Reading a table of mean nearest-neighbour distance and minimum direct gap for crystals of space group I-4m2

Here we look at 7 crystals of space group I-4m2. For each one, the mean nearest-neighbour distance and minimum direct gap were computed with LDA, using SIESTA, and the results are collected in the table.

```
crystal      mean nearest-neighbour distance (Å)  minimum direct gap (eV)
ScGeSe2I                                   2.652                     0.85
TiSnO4                                     1.972                     2.71
Mg2CdHg2S5                                 2.479                     1.03
Mg2CdHg2Te5                                2.789                     0.64
Mg2CdHg2Se5                                2.600                     0.50
ZnCd2Se3                                   2.508                     0.73
Zr2SiGeO8                                  1.758                     4.79
```

Of all the crystals listed, Zr2SiGeO8 has the largest minimum direct gap and Mg2CdHg2Se5 the smallest minimum direct gap, with 4.79 eV and 0.50 eV. In this table, mean nearest-neighbour distance and minimum direct gap tend to pull against each other, with a larger mean nearest-neighbour distance in most cases pairing with a smaller minimum direct gap. The trend breaks for ScGeSe2I and Mg2CdHg2Se5: ScGeSe2I has a larger mean nearest-neighbour distance (2.652 Å, against 2.600 Å for Mg2CdHg2Se5), but the minimum direct gap of ScGeSe2I is larger, at 0.85 eV against 0.50 eV.